### Results for crystals that contain tellurium: density, formation energy and mean nearest-neighbour distance

This table gives calculated values of the density, formation energy and mean nearest-neighbour distance for 11 crystals that contain tellurium. All values come from SevenNet-0 calculations run in SevenNet 0.13.0.

```
crystal,density (g/cm³),formation energy (eV/atom),mean nearest-neighbour distance (Å)
ThSiTe (I4/mmm),8.0,-0.9204,3.0602
HgPb3Te4 (R3m),6.2,-0.2999,3.0282
Zn3HgTe4 (R3m),6.0,-0.4071,2.6988
Cu2HgSiTe4 (I-42m),6.3,-0.1398,2.6174
CdSnTeSe (Ima2),6.1,-0.3385,2.8338
Sn2Pb2TeSe3 (P4/mmm),6.9,-0.4457,3.1217
CoTe (NiAs type),8.8,-0.0994,2.6168
Ca2TeO (R-3m),4.1,-2.0108,2.7404
Ba2CuTe3 (P-6),4.2,-0.9876,2.8010
Mg2ZnCdTeSO2 (Pm),4.4,-1.2336,2.1897
Zn3TeS2 (R3),4.6,-0.6420,2.4238
```

Of all crystals in the table, CoTe has the highest density (8.8 g/cm³), and Ca2TeO has the lowest density (4.1 g/cm³). In most cases, the crystals whose formation energy is higher are also those whose density is higher.

One exception is CdSnTeSe, whose formation energy of -0.3385 eV/atom is higher than the -0.9204 eV/atom of ThSiTe, whilst its density, 6.1 g/cm³, is lower than 8.0 g/cm³. HgPb3Te4 is another exception. Its formation energy of -0.2999 eV/atom is higher than the value of -0.4457 eV/atom for Sn2Pb2TeSe3, yet its density, 6.2 g/cm³, is lower than that of Sn2Pb2TeSe3 (6.9 g/cm³).